**Data for crystals of space group P3m1: effective electron mass and effective hole mass**

I used SIESTA with PBE to calculate the effective electron mass and effective hole mass of 11 crystals of space group P3m1. The table collects the results. For the structures I relied on a prior relaxation with PBEsol. No calculation was needed for the mean atomic mass, since the formula fixes it.

| crystal | electron mass (mₑ) | mean atomic mass (u) | hole mass (mₑ) |
|---|---|---|---|
| ZnCd7Te8 | 0.07 | 117 | 0.20 |
| GaIn2BN4 | 0.12 | 46 | 0.29 |
| Zn5CdTe5S | 0.12 | 92 | 0.30 |
| MgZnCd2O4 | 0.12 | 47 | 0.35 |
| Cu5AuI6 | 0.18 | 106 | 0.54 |
| GaAlN2 | 0.24 | 31 | 0.67 |
| YAl4BN6 | 1.52 | 24 | 0.74 |
| MgZnO2 | 0.26 | 30 | 0.98 |
| LiAgBrCl | 0.35 | 58 | 1.27 |
| YGaN2 | 0.19 | 47 | 3.58 |
| La2YAlO6 | 0.63 | 49 | 3.81 |

- I find that a larger effective hole mass usually goes with a larger effective electron mass here.
- I note YGaN2 and YAl4BN6 as one departure from the rule. The effective hole mass of YGaN2 (3.58 mₑ) is larger than that of YAl4BN6 (0.74 mₑ), and still its effective electron mass, 0.19 mₑ, is smaller than 1.52 mₑ.
- Of the crystals listed, La2YAlO6 has the largest effective hole mass (3.81 mₑ) and ZnCd7Te8 the smallest effective hole mass (0.20 mₑ).